The table lists the defect formation energy and maximum shift of a host atom of 11 point defects in crystals that contain gallium, calculated with PBE+D3(BJ) in GPAW.

| crystal | crystal structure | defect | defect formation energy (eV) | max. shift of a host atom (Å) |
|---|---|---|---|---|
| Ga3InSe3S | P3m1 | Se-on-S antisite, cell of 32 atoms | 0.2 | 0.041 |
| Ga3InTe4 | P3m1 | Te vacancy (site 1 of 4), cell of 31 atoms | 1.7 | 0.382 |
| GaGeTe | R-3m | Te-on-Ge antisite, cell of 24 atoms | 1.4 | 0.302 |
| GaInSe2 | R3m | In interstitial, −1.6% biaxial strain in the (0001) plane, cell of 29 atoms | 2.2 | 0.316 |
| GaSBr | Pmmn | Br interstitial, cell of 25 atoms | 2.0 | 1.773 |
| Ga4Te3Se | P3m1 | Se-on-Ga antisite (site 4 of 4), +2.25% biaxial strain in the (0001) plane, cell of 32 atoms | 1.5 | 0.986 |
| Ga8Se7S | P3m1 | Se interstitial, cell of 49 atoms | 1.6 | 1.834 |
| GaIn3Se3S | P3m1 | Ga-on-S antisite, cell of 32 atoms | 2.4 | 0.134 |
| Ga4TeSe2S | P3m1 | Ga-on-Se antisite (site 1 of 2), cell of 32 atoms | 2.8 | 0.120 |
| GaInS2 | P-6m2 | In vacancy, cell of 31 atoms | 2.7 | 1.344 |
| GaSe | P6_3/mmc | Cu interstitial, cell of 33 atoms | 2.0 | 0.105 |

Across the table, the defect formation energy spans from 0.2 eV for the Se-on-S antisite in Ga3InSe3S up to 2.8 eV for the Ga-on-Se antisite in Ga4TeSe2S. We find no clear link between the maximum shift of a host atom and the defect formation energy in this set. All defects are neutral. Their energies refer to atoms exchanged with the pure elements.